### Calculated Fermi velocity and density of states near the Fermi level for crystals that contain copper

This table covers 8 crystals that contain copper. Their Fermi velocity and density of states near the Fermi level come from MS2 calculations run in GPAW. The geometries used here were relaxed with PBEsol in an earlier step.

```
crystal	structure	mean Fermi velocity (×10⁵ m/s)	DOS within 0.2 eV of the Fermi level (states/eV per atom)
ZnCu	CsCl type	13.6	0.2
LiCu2Ge	Heusler	11.0	0.2
CdCuSb	half-Heusler	8.6	0.3
Al2NiCu	Imm2	6.6	0.4
CoCu2Pt	Pmmm	5.4	0.4
CuSe	wurtzite	4.8	0.7
Zr2Cu	I4/mmm	4.2	0.6
CoNiCu2	P4mm	4.1	0.6
```

ZnCu has the highest Fermi velocity, 13.6 ×10⁵ m/s, while CoNiCu2 has the lowest, 4.1 ×10⁵ m/s. As the Fermi velocity increases, the density of states near the Fermi level mostly decreases. Compare CuSe with CoNiCu2: the Fermi velocity is 4.8 ×10⁵ m/s against 4.1 ×10⁵ m/s, while the density of states near the Fermi level is 0.7 states/eV per atom against 0.6 states/eV per atom, so CuSe has the higher density of states near the Fermi level despite the higher Fermi velocity.